# Notes on bulk modulus, volume per atom and shear modulus in crystals of two elements

Calculated bulk modulus, volume per atom and shear modulus for 17 crystals of two elements (PET-OMat-S, UPET). Mean atomic masses were taken from the formulae and are not outputs of the runs.

\begin{tabular}{lrrrrr}
\hline
crystal & structure & bulk modulus (GPa) & mean atomic mass (u) & volume per atom (Å³) & shear modulus (GPa) \\
\hline
Li3Ga & Fm-3m & 27 & 22.64 & 15.986 & 15.3 \\
BaB6 & Pm-3m & 127 & 28.88 & 11.165 & 126.0 \\
Al6Co & Immm & 95 & 31.55 & 14.938 & 34.9 \\
Al11Cd & Amm2 & 70 & 34.10 & 17.174 & 16.6 \\
CrP & Pnma & 162 & 41.48 & 12.186 & 127.7 \\
NbSi2 & P6/mmm & 141 & 49.69 & 14.856 & 35.1 \\
Fe4Ni & I4/m & 158 & 56.41 & 11.570 & 62.9 \\
SiGe7 & P-43m & 58 & 67.06 & 23.418 & 45.0 \\
Ni3Pd & Cmmm & 189 & 70.62 & 12.049 & 81.2 \\
NbZn3 & Cu3Au type & 124 & 72.26 & 15.316 & 70.1 \\
Pd2Si & antifluorite & 157 & 80.31 & 15.646 & 35.0 \\
Cr3Re & P4/mmm & 252 & 85.55 & 12.566 & 123.6 \\
TaC & rock salt & 323 & 96.48 & 11.222 & 178.6 \\
ZnTe & R3m & 41 & 96.49 & 29.562 & 20.3 \\
In3Ag5 & Amm2 & 63 & 110.48 & 19.886 & 18.6 \\
InSb & Immm & 46 & 118.29 & 28.191 & 25.0 \\
Hf2Ag & Cmmm & 99 & 154.95 & 20.349 & 28.4 \\
\hline
\end{tabular}

ZnTe has the largest volume per atom, at 29.562 Å³. BaB6 has the smallest, at 11.165 Å³. In crystals whose volume per atom is larger, the bulk modulus is mostly lower. Compare Cr3Re with BaB6: Cr3Re has the larger volume per atom (12.566 Å³ against 11.165 Å³) but the higher bulk modulus (252 GPa against 127 GPa). A further case: volume per atom is 23.418 Å³ for SiGe7 and 15.986 Å³ for Li3Ga, so SiGe7 has the larger volume per atom. Even so, the bulk modulus of SiGe7 (58 GPa) is higher than that of Li3Ga (27 GPa).